Formation energy, minimum optical phonon frequency and volume per atom of crystals of space group Fmm2

The formation energy, minimum optical phonon frequency and volume per atom of 17 crystals of space group Fmm2 follow. They were calculated with UPET 0.3.1, using PET-OMAD-S. The mean atomic mass is taken directly from the formula.

```
crystal       mean atomic mass (u)  formation energy (eV/atom)  min. optical phonon at Γ (cm⁻¹)  volume per atom (Å³)
TaW2Mo2                      148.1                     −0.0325                             75.8                15.892
NbWMoSi6                      60.1                     −0.5332                            150.4                13.676
Ge2Se3S                       69.0                     −0.0593                           −104.6                20.682
Mg2Pb2Te3Se                  115.6                     −0.4978                             35.3                37.483
In8AsP7                       75.6                     −0.2022                             58.1                25.744
NbWMo5                       108.1                     −0.0209                             55.1                15.662
In4Te2SeS                    103.2                     −0.3266                            −27.7                28.280
W4Mo3                        146.2                     −0.0017                             54.2                15.554
Al3GaAs2P2                    45.3                     −0.4558                             95.2                21.573
Rb2Hf2Au2PN3                  99.5                     −0.5328                            −74.0                24.626
W2MoSi4Ge2                    80.1                     −0.3427                            127.2                13.861
W3Si4Ge2                      89.9                     −0.2861                            126.9                13.887
Mg2Hg2Te3Se                  113.9                     −0.5194                             14.8                32.214
Cs2Zr2Au2PN3                  91.5                     −0.5461                            −68.9                26.121
Sn2Se3S                       84.4                     −0.2305                            −89.2                23.900
Al3GaAs2N2                    41.1                     −0.5054                            117.8                15.886
CuAg11Sn4                    107.8                     −0.0292                             45.8                17.769
```

As a rule, the volume per atom is smaller where the minimum optical phonon frequency is higher. The rule is not strict. Compare Mg2Pb2Te3Se and Ge2Se3S. The minimum optical phonon frequency of Mg2Pb2Te3Se is higher: 35.3 cm⁻¹ against −104.6 cm⁻¹. But its volume per atom is larger: 37.483 Å³ against 20.682 Å³. For the 3 crystals that contain sulfur, the minimum optical phonon frequency averages −73.8 cm⁻¹. The remaining crystals average 58.1 cm⁻¹. NbWMoSi6 has the highest minimum optical phonon frequency in the table, 150.4 cm⁻¹. Ge2Se3S has the lowest minimum optical phonon frequency, −104.6 cm⁻¹. The table marks imaginary frequencies with a negative sign. One such frequency is enough: the structure is not stable in this form.